Crystals that contain sodium compared by static permittivity, bulk modulus and Debye temperature

This table covers 19 crystals that contain sodium. Its columns hold the static permittivity, bulk modulus and Debye temperature, which we obtain from PBEsol calculations in the unnamed plane-wave code.

| crystal | static relative permittivity | bulk modulus (GPa) | elastic Debye temperature (K) |
|---|---|---|---|
| NaTaO2 (P6_3/mmc) | 10.49 | 164.74 | 526.69 |
| NaTaO3 (R3c) | 138.30 | 136.71 | 450.94 |
| Na3Y2ScO6 (C2/m) | 15.87 | 94.38 | 535.60 |
| NaMgF3 (Pnma) | 7.61 | 71.75 | 551.98 |
| NaLi2Sc3N3Cl3 (Cm) | 13.71 | 63.70 | 469.30 |
| KNaLi6Pb2O8 (P1) | 12.53 | 62.60 | 361.36 |
| Na3Y3Se5S (Cm) | 14.03 | 42.12 | 285.26 |
| NaAgCl2 (P4/mmm) | 9.73 | 40.51 | 218.53 |
| ThNaCuS3 (Cmcm) | 14.74 | 38.23 | 221.24 |
| K2Na3F5 (I4/mmm) | 12.14 | 37.76 | 387.48 |
| NaAgCl2 (Pmmm) | 9.09 | 37.37 | 203.93 |
| BaNa2SiS4 (I-42m) | 10.39 | 35.87 | 215.48 |
| Na2GaInS4 (I-4) | 8.26 | 31.89 | 214.23 |
| NaLi2C3 (Imm2) | 7.49 | 31.28 | 451.12 |
| Na3LiAgBr2Cl3 (Imm2) | 12.79 | 29.20 | 236.34 |
| NaH3SeO5 (Cc) | 5.74 | 24.83 | 307.70 |
| KNaAl2Te4 (I422) | 15.60 | 23.11 | 187.04 |
| NaLi3I4 (Pm-3m) | 18.33 | 20.89 | 192.26 |
| K2Na3Br5 (I4/mmm) | 8.41 | 17.93 | 190.99 |

NaTaO2 has the highest bulk modulus in the table, 164.74 GPa, and K2Na3Br5 has the lowest bulk modulus, 17.93 GPa. On the whole, the crystals with the higher Debye temperature also have the higher bulk modulus. NaLi2C3 and NaAgCl2 (P4/mmm) break the tendency. The Debye temperature is higher for NaLi2C3 (451.12 K, against 218.53 K), while the bulk modulus is lower for NaLi2C3 (31.28 GPa, against 40.51 GPa). Likewise, NaH3SeO5 has a higher Debye temperature than NaAgCl2 (Pmmm) (307.70 K against 203.93 K), and still its bulk modulus of 24.83 GPa is lower than the 37.37 GPa we compute for NaAgCl2 (Pmmm). On average, the bulk modulus is 96.65 GPa for the 5 crystals that contain oxygen and 37.26 GPa for the others. NaTaO2 and Na3Y2ScO6 have nearly the same Debye temperature, 526.69 K and 535.60 K, yet their bulk modulus differs clearly: 164.74 GPa against 94.38 GPa. These calculations do not show which of the crystals can actually be made, and some are known only on paper.